# Overview of the substitution energy, change in volume per atom and distance to the site's neighbours of zinc-doped crystals that contain copper

Using VASP with PBE, I obtained the substitution energy, change in volume per atom and distance to the site's neighbours of 8 zinc-doped crystals that contain copper, listed in the table below.

```
crystal,crystal structure,defect,substitution energy (eV),change in volume (%),mean distance to neighbours (Å)
RbHfCuN2,P-4m2,"Zn-doped, cell of 30 atoms",0.2,2.35,2.10
AlInCu2O4,C2/m,"Zn-doped, cell of 32 atoms",4.0,1.87,2.18
CuAgS,Cmcm,"Zn-doped, cell of 24 atoms",0.4,3.14,2.32
LiCuO,I4/mmm,"Zn-doped, cell of 36 atoms",2.9,1.34,2.35
GaCd2CuSe4,I-42m,"Zn-doped, cell of 32 atoms",0.5,-0.26,2.49
Cu3Pt,Cu3Au type,"Zn-doped, cell of 32 atoms",0.1,-0.43,2.62
LuInCu2,Heusler,"Zn-doped, cell of 32 atoms",0.4,-0.98,2.74
Al4CuRh,I422,"Zn-doped, cell of 24 atoms",0.5,0.09,2.98
```

The substitution energy and the change in volume per atom do not appear to be related in any clear way here. The substitution energy ranges from 0.1 eV for Zn-doped Cu3Pt to 4.0 eV for Zn-doped AlInCu2O4.